# Elastic constant C12, density, Young's modulus and transverse speed of sound of crystals of space group P6_3/mmc that contain silver

The table below lists the elastic constant C12, density, Young's modulus and transverse speed of sound of 6 crystals of space group P6_3/mmc that contain silver, all calculated with PBEsol in the unnamed plane-wave code.

\begin{tabular}{lrrrr}
\hline
crystal & C12 (GPa) & density (g/cm³) & Young's modulus (GPa) & transverse speed of sound (km/s) \\
\hline
Mg3ZnAg2 & 29.55 & 5.26 & 63 & 2.15 \\
BaAgAs & 37.83 & 6.64 & 81 & 2.22 \\
BaAgBi & 35.80 & 7.86 & 61 & 1.77 \\
TiAg3 & 114.58 & 9.26 & 101 & 2.00 \\
Ag & 103.15 & 10.76 & 97 & 1.82 \\
Ag3Pt & 134.26 & 13.34 & 124 & 1.85 \\
\hline
\end{tabular}

Ag3Pt stands out with the highest elastic constant C12, 134.26 GPa, whereas the lowest value, 29.55 GPa, is found for Mg3ZnAg2. As a rule, though not in every case, the crystals with a higher Young's modulus are also those with a higher elastic constant C12. Mg3ZnAg2 and BaAgBi run against this tendency. Although the Young's modulus of Mg3ZnAg2 is higher, 63 GPa as against 61 GPa, its elastic constant C12 (29.55 GPa) is lower than that of BaAgBi (35.80 GPa).